Listed here are 9 crystals that contain manganese together with their net spin moment per atom, density of states near the Fermi level and degree of spin polarisation near the Fermi level. The values come from PBEsol calculations run in VASP. The column for mean atomic mass needs no calculation, since the formula determines it.

| crystal | structure | net moment per atom (μB) | DOS within 0.2 eV of the Fermi level (states/eV per atom) | degree of spin polarisation (%) | mean atomic mass (u) |
|---|---|---|---|---|---|
| SrMnCO2 | P4/mmm | 0.28 | 0.375 | 0.9 | 37.3 |
| YMn2Si2 | I4/mmm | 0.68 | 0.517 | 6.6 | 51.0 |
| TaMnGe4 | C2/m | 0.19 | 0.404 | 10.9 | 87.7 |
| VMnC2 | Amm2 | 0.12 | 0.752 | 11.6 | 32.5 |
| Mn2Ni4HgSi | R-3m | 0.97 | 0.627 | 15.8 | 71.7 |
| Mn6ZnAgN2 | P4/mmm | 1.05 | 0.796 | 16.5 | 53.1 |
| Mn3Al2Co3 | P-4m2 | 1.21 | 1.197 | 23.9 | 49.4 |
| CaMn2Ge2 | I4/mmm | 0.83 | 0.570 | 28.7 | 59.0 |
| RbMnBi | P4/nmm | 1.49 | 0.692 | 36.3 | 116.5 |

In most cases, a crystal whose net spin moment per atom is larger also has a higher degree of spin polarisation near the Fermi level. One exception is SrMnCO2. Its net spin moment per atom of 0.28 μB is larger than the 0.12 μB of VMnC2, but its degree of spin polarisation near the Fermi level, 0.9 %, is lower than that of VMnC2, 11.6 %. Among these crystals, RbMnBi has the largest net spin moment per atom (1.49 μB) and VMnC2 the smallest (0.12 μB).